**Table of density, effective hole mass, mean nearest-neighbour distance and effective electron mass for crystals that contain arsenic**

This table gives calculated density, effective hole mass, mean nearest-neighbour distance and effective electron mass for 18 crystals that contain arsenic. The calculations used LDA and were run in CP2K.

```
crystal         structure  density (g/cm³)  hole mass (mₑ)  mean nearest-neighbour distance (Å)  electron mass (mₑ)
Ga3AlAs4              R3m             5.00             0.1                                 2.43                0.04
Al4GaAs5              R3m             4.11             0.2                                 2.44                0.10
AlGa4As3P2             Cm             4.64             0.2                                 2.37                0.08
Ga4As3P              Pmm2             5.15             0.1                                 2.39                0.04
MgPbAsP        I2_12_12_1             5.28             0.1                                 2.56                0.04
CaInAsO            P6_3mc             5.01             0.2                                 2.27                0.13
Ga2In2AsP3           Amm2             4.88             0.1                                 2.41                0.05
AlGaIn4As2P4         C222             4.80             0.1                                 2.47                0.06
Ga4AsP3               R3m             4.56             0.2                                 2.35                0.16
Al2Ga3As5             R3m             4.76             0.1                                 2.43                0.06
Sc2AlGa4InAs8          Pm             4.76             0.2                                 2.47                0.07
CdSiAs2             I-42d             5.19             0.1                                 2.42                0.05
Al2GaBAs4            Pmm2             4.54             0.2                                 2.32                0.42
Ga4SbAsP2             I-4             5.04             0.1                                 2.39                0.06
AsNO           I2_12_12_1             4.07             1.8                                 1.74                0.91
Al2GaBAs4              Cm             4.54             0.2                                 2.26                0.26
AlGa3InAs3P2           Cm             4.77             0.1                                 2.39                0.06
Al5Ga3As8            P3m1             4.40             0.2                                 2.43                0.12
```

Across the table, the effective electron mass is usually smaller where the density is higher. Against this tendency, the effective electron mass of CaInAsO is larger than that of Al2Ga3As5, 0.13 mₑ as opposed to 0.06 mₑ, even though CaInAsO has the higher density of the two (5.01 g/cm³ as opposed to 4.76 g/cm³). The highest density belongs to MgPbAsP (5.28 g/cm³), the lowest to AsNO (4.07 g/cm³).

LDA usually gives volumes slightly smaller than measured, and so densities slightly too high.